Computed formation energy, minimum optical phonon frequency and mean nearest-neighbour distance of crystals of space group P4/mmm that contain bismuth

For 10 crystals of space group P4/mmm that contain bismuth, the formation energy, minimum optical phonon frequency and mean nearest-neighbour distance were calculated with PBEsol using GPAW, and the results are collected in the table. The mean atomic mass in the table was not a result of the calculations but followed from the formula of each crystal.

| crystal | formation energy (eV/atom) | min. optical phonon at Γ (cm⁻¹) | mean nearest-neighbour distance (Å) | mean atomic mass (u) |
|---|---|---|---|---|
| K2NaBiF6 | -2.556 | -85.6 | 2.332 | 42.42 |
| LiTl2BiCl6 | -1.139 | -25.4 | 2.720 | 83.74 |
| Li6BiAs | -0.609 | 38.5 | 2.742 | 40.69 |
| BaPd2Bi2 | -0.502 | 13.5 | 2.947 | 153.63 |
| Cs2LiBiBr6 | -1.443 | -34.3 | 2.958 | 96.12 |
| ZnSiBi2 | 0.356 | 37.4 | 3.096 | 127.86 |
| LiBi | -0.400 | 189.1 | 3.158 | 107.96 |
| YPbBi2 | -0.410 | 51.1 | 3.362 | 178.52 |
| NaBi | -0.316 | 101.3 | 3.399 | 115.98 |
| CaPbBi2 | -0.424 | 55.2 | 3.431 | 166.31 |

- In this set, the minimum optical phonon frequency was highest for LiBi, with 189.1 cm⁻¹, and lowest for K2NaBiF6, with -85.6 cm⁻¹.
- The mean nearest-neighbour distance and the minimum optical phonon frequency mostly rose together: crystals with a larger mean nearest-neighbour distance generally showed a higher minimum optical phonon frequency.
- Against this tendency, Cs2LiBiBr6 had a larger mean nearest-neighbour distance than Li6BiAs (2.958 Å against 2.742 Å) but a minimum optical phonon frequency that was lower (-34.3 cm⁻¹ against 38.5 cm⁻¹).

Where the table showed a negative phonon frequency, this represented an imaginary mode, and the structure in question was recorded as not stable in this form.